We calculated the Poisson's ratio, bulk modulus and shear modulus of 18 crystals of space group P4/mmm that contain sulfur with PBEsol, using VASP, and collected the results in the table.

```
crystal    Poisson's ratio  bulk modulus (GPa)  shear modulus (GPa)
YScS2                0.289                 105                   51
Ge4Se3S              0.203                  68                   50
Ge2SeS               0.206                  69                   50
Mg2SeS               0.221                  71                   49
TaSF2                0.321                 118                   48
La2PS                0.263                  85                   48
CdPtS2               0.353                 122                   40
SrCaS2               0.230                  57                   37
Cd3SnS4              0.305                  76                   34
La2TeS               0.307                  72                   32
CdPbS2               0.300                  67                   31
YTi2S4I              0.292                  63                   31
Li4SeS               0.192                  39                   30
Pb4TeSe2S            0.266                  52                   29
Ba2SeS               0.263                  43                   24
Ba2TeS               0.263                  37                   21
Na4SeS               0.249                  28                   17
LaSc2S4Cl            0.378                  60                   16
```

Crystals with a higher bulk modulus mostly have a higher shear modulus as well. An exception is CdPtS2: its bulk modulus is higher than that of Ge4Se3S (122 GPa against 68 GPa), yet its shear modulus is lower (40 GPa against 50 GPa). LaSc2S4Cl and Li4SeS also break the trend. Of the two, LaSc2S4Cl has the higher bulk modulus, 60 GPa compared with 39 GPa, yet its shear modulus, 16 GPa, is lower than that of Li4SeS, 30 GPa. The highest bulk modulus in the table belongs to CdPtS2 (122 GPa), the lowest to Na4SeS (28 GPa).